Calculated with MACE-MPA-0+D3(BJ) in MACE, the bulk modulus, density and shear modulus of 9 crystals of four elements are collected in the table below. From the formula alone follows the mean atomic mass, which is therefore not a calculated quantity.

```
crystal,structure,mean atomic mass (u),bulk modulus (GPa),density (g/cm³),shear modulus (GPa)
AlGaInP3,C222_1,51,87.18,3.8,39.0
Ca2SiGeN4,I-4,30,132.47,3.9,62.4
Li2TaNbO6,Pmm2,38,118.28,5.0,57.6
BaMgMnO3,Imm2,44,90.39,5.2,52.0
InCuSeS,Cc,72,66.31,5.3,20.3
ZnCd3Te2Se2,Cmm2,102,45.67,5.6,13.7
SiGeSn2O8,P-1,39,211.32,6.2,118.8
InSb3Te3Se3,Cm,110,35.70,6.4,14.6
HfSiGe2O8,Cmmm,40,236.30,6.8,139.5
```

In general, a higher bulk modulus goes with a higher shear modulus in this table. An exception is ZnCd3Te2Se2 against InSb3Te3Se3: ZnCd3Te2Se2 has the higher bulk modulus of the two (45.67 GPa against 35.70 GPa), yet its shear modulus of 13.7 GPa is lower than that of InSb3Te3Se3 (14.6 GPa). On average, the bulk modulus is 193.36 GPa for the 3 crystals that contain germanium and 73.92 GPa for the rest. Among these crystals, HfSiGe2O8 has the highest bulk modulus, at 236.30 GPa, while InSb3Te3Se3 has the lowest, at 35.70 GPa. It remains open from calculations of this kind whether all these crystals can be made, since some exist only on paper.